The density and volume per atom of crystals of space group Im-3m, calculated

The table gives density and volume per atom for 16 crystals of space group Im-3m, calculated with PBEsol in the unnamed code. Mean atomic mass is not a calculated result. It follows from the formula.

```
crystal      mean atomic mass (u)  density (g/cm³)  volume per atom (Å³)
Ca4LiB3N6                    20.3            2.703                12.452
Sc4Al3Ru                     45.2            4.174                17.994
Li4TiNb3                     44.3            4.962                14.823
Y3ScCu4                      70.7            6.116                19.205
Al4Co3Ni                     42.9            6.256                11.394
Al4Ni3Ag                     49.0            6.378                12.753
MnAl3Ni4                     46.3            6.588                11.678
Ba4Zr3HfO12                  59.7            6.809                14.553
Li3W4O12                     49.9            6.948                11.927
K3W4O12                      55.0            7.389                12.356
AlNi4Ge3                     60.0            8.147                12.220
Mg4AgAu3                     99.5            9.528                17.341
Mn3AlPt4                    121.5           13.948                14.467
Ti3W5                       132.9           14.237                15.495
TiW7                        166.8           17.760                15.599
TaW7                        183.5           19.191                15.876
```

A higher density tends to go with a higher mean atomic mass, though not in every case. Li3W4O12 and Y3ScCu4 are an exception. The density of Li3W4O12, 6.948 g/cm³, exceeds that of Y3ScCu4, 6.116 g/cm³, yet the mean atomic mass of Li3W4O12 is lower: 49.9 u against 70.7 u. Volume per atom explains it. For Y3ScCu4 it is 19.205 Å³, for Li3W4O12 only 11.927 Å³. Since density is mean atomic mass divided by this volume, Y3ScCu4 ends up less dense even with its heavier atoms.